Calculated with PBE in VASP, the band gap, electron affinity and ionisation energy of 15 films with (11-20) faces are summarized in the following table.

| crystal | crystal structure | film | band gap (eV) | electron affinity (eV) | ionisation energy (eV) |
|---|---|---|---|---|---|
| Y2ScInN4(11-20) | R-3m | 5.1 Å | 0.328 | 3.01 | 3.335 |
| TiSiC2(11-20) | P6_3mc | 6.5 Å | 0.821 | 3.57 | 4.388 |
| ZnCd2Hg2Te5(11-20) | R3m | 4.6 Å | 1.635 | 3.64 | 5.277 |
| Zn2SeS(11-20) | R3m | 5.9 Å | 2.150 | 3.71 | 5.855 |
| In4AsP2N(11-20) | R3m | 4.1 Å | 1.505 | 3.84 | 5.344 |
| Al2BAs3(11-20) | P3m1 | 3.8 Å | 1.579 | 3.89 | 5.468 |
| AlIn4Sb3As2(11-20) | R3m | 9.0 Å | 0.771 | 3.98 | 4.749 |
| GeTe(11-20) | R3m | 4.2 Å | 0.532 | 4.06 | 4.596 |
| Hg2TeSe(11-20) | R3m | 4.6 Å | 1.174 | 4.07 | 5.239 |
| Ga2CS(11-20) | R3m | 8.8 Å | 0.683 | 4.29 | 4.970 |
| Al2PN(11-20) | R3m | 5.2 Å | 0.854 | 4.35 | 5.208 |
| BeGeAs2(11-20) | R3m | 3.9 Å | 0.948 | 4.39 | 5.341 |
| Hg5Te3Se2(11-20) | R3m | 6.9 Å | 0.668 | 4.45 | 5.116 |
| Al2AsP(11-20) | R3m | 13.9 Å | 0.934 | 4.52 | 5.453 |
| Al2Ga3As4P(11-20) | R3m | 6.0 Å | 0.385 | 4.85 | 5.231 |

Across the table, band gap and ionisation energy broadly rise together. For TiSiC2(11-20) and Al2Ga3As4P(11-20), the trend does not hold: the band gap is 0.821 eV for TiSiC2(11-20) and 0.385 eV for Al2Ga3As4P(11-20), whereas the ionisation energy is 4.388 eV and 5.231 eV, respectively, so the ionisation energy of TiSiC2(11-20) is lower.

Of the crystals in the table, 3 contain indium. Their mean ionisation energy is 4.476 eV, whereas that of the others is 5.178 eV. The ionisation energy ranges from 3.335 eV for Y2ScInN4(11-20) to 5.855 eV for Zn2SeS(11-20).